### Computed band gaps for a set of crystals that contain aluminium

The following table reports calculated band gaps for 13 crystals that contain aluminium, obtained with PBEsol in CP2K. Prior to these calculations, the crystal structures were relaxed with PBE. The mean atomic mass listed in the table is not a calculated quantity but follows directly from the chemical formula.

| crystal | structure | mean atomic mass (u) | band gap (eV) |
|---|---|---|---|
| Al2CoCu | P-6m2 | 44.11 | 0.0 |
| ScTaAl2Si2 | C2 | 56.01 | 0.0 |
| Zr10Al3As3 | P-62m | 76.12 | 0.0 |
| TiTaAl2 | P2/m | 70.70 | 0.0 |
| La2AlFeSe6 | P4/mmm | 83.45 | 0.0 |
| Y2Sc3AlN6 | C2 | 35.31 | 0.4 |
| GaAlAs2 | Cm | 61.64 | 0.6 |
| Sc3Al4GaN8 | R-3m | 26.54 | 1.2 |
| K2NaAlP2 | Ibam | 31.69 | 1.4 |
| Ca2TaAlO6 | P4/mmm | 38.41 | 1.7 |
| GaAlN2 | Cm | 31.18 | 2.7 |
| TaNbAl2O8 | P2 | 37.98 | 3.3 |
| AlNO4 | P3_121 | 17.50 | 5.1 |

A mean band gap of 3.4 eV is found for the 3 crystals that contain oxygen, and one of 0.6 eV for all others. In general, the band gap decreases as the mean atomic mass increases, so that a higher mean atomic mass mostly goes with a smaller band gap. Comparing TaNbAl2O8 and Sc3Al4GaN8 shows a deviation from this behaviour, since TaNbAl2O8 combines a higher mean atomic mass (37.98 u against 26.54 u) with a band gap that is larger (3.3 eV against 1.2 eV).